# Crystals that contain nickel: computed degree of spin polarisation near the Fermi level, maximum atomic spin moment, volume per atom and density

I calculated the degree of spin polarisation near the Fermi level, maximum atomic spin moment, volume per atom and density of 9 crystals that contain nickel with PBEsol in the unnamed code. The results are in the table.

| crystal | degree of spin polarisation (%) | max. spin moment of an atom (μB) | volume per atom (Å³) | density (g/cm³) |
|---|---|---|---|---|
| MnNiGe (P6_3/mmc) | 10.81 | 2.598 | 11.97 | 8.615 |
| Fe5Co2Ni2Pt (P4mm) | 57.24 | 2.736 | 11.46 | 10.282 |
| Co3Ni4Cu3 (P3m1) | 56.24 | 1.758 | 10.66 | 9.382 |
| Co2Ni2Pd (R-3m) | 72.38 | 1.815 | 11.43 | 9.927 |
| Al5CoNi (R3m) | 9.32 | 0.603 | 13.81 | 4.339 |
| FeCoNi (P3m1) | 61.96 | 2.364 | 10.65 | 9.014 |
| CrNi3 (P-6m2) | 13.75 | 0.293 | 10.54 | 8.981 |
| Fe5Co2Ni3 (P2/m) | 35.95 | 2.518 | 10.77 | 8.836 |
| FeNi (Fmmm) | 48.73 | 2.587 | 10.81 | 8.799 |

- There is a tendency for the density to be higher in crystals whose degree of spin polarisation near the Fermi level is higher.
- FeNi and CrNi3 go against this. The degree of spin polarisation near the Fermi level of FeNi is higher (48.73 % against 13.75 %), but its density is lower (8.799 g/cm³ against 8.981 g/cm³).
- The density ranges from 4.339 g/cm³ for Al5CoNi to 10.282 g/cm³ for Fe5Co2Ni2Pt.